Table of change in volume per atom and distance to the site's neighbours for point defects in crystals that contain zinc

The following table gives calculated change in volume per atom and distance to the site's neighbours for 13 point defects in crystals that contain zinc. The calculations used Stillinger-Weber as implemented in LAMMPS.

```
crystal	crystal structure	defect	change in volume (%)	mean distance to neighbours (Å)
ZnS	zinc blende	Se-doped, cell of 32 atoms	1.4	2.4337
Zn4SeS3	R3m	Hg-doped, cell of 32 atoms	1.7	2.5014
Zn2Cd2SeS3	R3m	Hg-doped, cell of 48 atoms	0.1	2.5114
Zn3SeS2	P3m1	Cd-doped, cell of 36 atoms	1.3	2.5212
ZnCdHgS3	Cm	Se-doped, cell of 36 atoms	0.6	2.5705
ZnSe	zinc blende	Hg-doped, cell of 54 atoms	0.8	2.5882
Zn3HgSe2S2	Pmm2	Te-doped, cell of 32 atoms	2.3	2.6017
ZnCd7Se8	P3m1	Hg-doped, cell of 48 atoms	0.1	2.6208
ZnCdSe2	R3m	Hg-doped, cell of 28 atoms	1.6	2.6252
ZnCdSeS	R3m	Te-doped, cell of 28 atoms	1.6	2.6501
Zn2TeSe	R3m	Cd-doped, cell of 28 atoms	1.3	2.6719
ZnTe	zinc blende	Hg-doped, cell of 32 atoms	1.1	2.7646
Zn4HgTe5	I-4	Cd-doped, cell of 40 atoms	0.0	2.7787
```

The table shows no clear relation between the distance to the site's neighbours and the change in volume per atom. Of the entries, 3 contain tellurium. Their distance to the site's neighbours averages 2.7384 Å, against 2.5624 Å for the others. The distance to the site's neighbours hardly distinguishes Hg-doped ZnSe from Te-doped Zn3HgSe2S2, at 2.5882 Å and 2.6017 Å, whereas the change in volume per atom differs clearly: 0.8 % against 2.3 %. Cd-doped Zn4HgTe5 shows the largest distance to the site's neighbours in the table (2.7787 Å), while Se-doped ZnS shows the smallest distance to the site's neighbours (2.4337 Å).